# The density and volume per atom of crystals of three elements

The table below holds 14 crystals of three elements. Its columns give the density and volume per atom. The values come from calculations with PBEsol in VASP.

```
crystal	density (g/cm³)	volume per atom (Å³)
LiFeO2 (I4_1/amd)	4.881	8.062
HfSn3Se8 (Pmmm)	6.398	25.226
LiGaC (P6_3/mmc)	4.059	12.091
HfTa3N4 (P-6m2)	15.161	10.643
Re3Sb2S3 (P-62m)	10.514	17.734
ScNbSi4 (F222)	4.603	15.045
Si3GeO8 (P-4)	2.576	15.300
Si3GeO8 (P3)	2.416	16.319
Co3Cu3Sn2 (Pmm2)	9.732	12.900
KIrS2 (P-3m1)	6.138	19.980
TaCu3Te4 (P-43m)	7.257	25.226
W2GeSn3 (Cm)	12.125	18.179
Cs2ZnCl4 (P2_1/m)	3.380	33.196
SbO2F (P4_2/mmc)	4.832	14.842
```

The density and the volume per atom show no clear relation in this table. Density equals mean atomic mass over volume per atom. The units matter here. With u over Å³, we multiply by 1.6605 to obtain g/cm³. Of all crystals in the table, Cs2ZnCl4 has the largest volume per atom, at 33.196 Å³. The smallest volume per atom belongs to LiFeO2, at 8.062 Å³.